**Computed volume per atom, effective hole mass and density of crystals that contain tellurium**

We calculated volume per atom, effective hole mass and density for 9 crystals that contain tellurium. The runs used PBEsol in GPAW. Results are in the table.

| crystal | structure | volume per atom (Å³) | hole mass (mₑ) | density (g/cm³) |
|---|---|---|---|---|
| Zn3HgTe2Se2 | Pmm2 | 26.53 | 0.095 | 6.34 |
| GaAg2BTeSe3 | P1 | 22.42 | 0.208 | 6.12 |
| ZnCdTe2 | P3m1 | 30.75 | 0.187 | 5.85 |
| ZnCd2Te2Se | Imm2 | 29.75 | 0.142 | 5.81 |
| NaLiIn2Te4 | I422 | 28.89 | 0.430 | 5.53 |
| CdTe | zinc blende | 33.85 | 0.140 | 5.89 |
| BeCd2TeSe2 | P3m1 | 25.95 | 0.226 | 5.54 |
| Cs2TeI3Cl3 | R3m | 38.88 | 1.522 | 4.18 |
| Ga2HgTe4 | I-4 | 31.32 | 0.151 | 6.44 |

The effective hole mass ranges from 0.095 mₑ for Zn3HgTe2Se2 to 1.522 mₑ for Cs2TeI3Cl3. Sorting by density roughly reverses the order by effective hole mass. A higher density mostly means a smaller effective hole mass. An exception: GaAg2BTeSe3 has a higher density than ZnCd2Te2Se (6.12 g/cm³, 5.81 g/cm³), but a larger effective hole mass (0.208 mₑ, 0.142 mₑ).